Table of band gap, bulk modulus, lattice parameter a and shear modulus for crystals of space group P2_13

Listed here are the band gap, bulk modulus, lattice parameter a and shear modulus of 9 crystals of space group P2_13. Each value was computed with r2SCAN in the unnamed plane-wave code.

```
crystal	band gap (eV)	bulk modulus (GPa)	a (Å)	shear modulus (GPa)
RhSi	0.000	245.3	4.68	95.5
ZrTeO	1.504	117.4	6.08	43.4
RuSi	0.290	222.0	4.70	113.6
IrSi	0.000	269.4	4.73	94.2
ZrSO	2.847	142.8	5.72	58.5
SnSO	0.557	114.7	5.73	21.4
RuGe	0.184	186.5	4.85	89.6
CoSi	0.000	245.4	4.38	132.4
HfSO	3.290	151.3	5.68	64.9
```

Of these crystals, 4 contain oxygen. Their mean band gap is 2.050 eV, against 0.095 eV for the others. Most pairs of crystals follow one pattern. The one with the larger band gap has the lower bulk modulus. This does not hold for HfSO and SnSO. HfSO has the larger band gap of the two, 3.290 eV against 0.557 eV. Its bulk modulus of 151.3 GPa is higher than the 114.7 GPa of SnSO.